Table of Poisson's ratio and Fermi velocity for crystals that contain rhenium

Calculated values of Poisson's ratio and Fermi velocity are given for 9 crystals that contain rhenium. All calculations were carried out in VASP at the PBEsol level.

```
crystal            Poisson's ratio  mean Fermi velocity (×10⁵ m/s)
LuAlNiRe (F-43m)            0.3613                            3.98
ReO3 (ReO3 type)            0.2852                            8.62
Pt3Re (I4/mmm)              0.2969                            5.20
PtRe (Pmma)                 0.3175                            3.68
TiTaRe2 (P4mm)              0.3138                            5.54
TaRe2 (I4/mmm)              0.3096                            6.39
Re3Mo (Pmm2)                0.3475                            4.10
Fe2ReSi (Heusler)           0.4127                            2.87
TiRe (CsCl type)            0.3454                            6.26
```

Of the crystals listed, Fe2ReSi has the highest Poisson's ratio, 0.4127, and ReO3 has the lowest Poisson's ratio, 0.2852. In general, the Fermi velocity is lower where the Poisson's ratio is higher.

A counterexample is Re3Mo, whose Poisson's ratio (0.3475) is higher than that of PtRe (0.3175) but whose Fermi velocity (4.10 ×10⁵ m/s) is higher than the value for PtRe (3.68 ×10⁵ m/s). TiRe and Pt3Re likewise depart from the tendency. The Poisson's ratio of TiRe is higher (0.3454 versus 0.2969), but its Fermi velocity of 6.26 ×10⁵ m/s is higher than the 5.20 ×10⁵ m/s obtained for Pt3Re.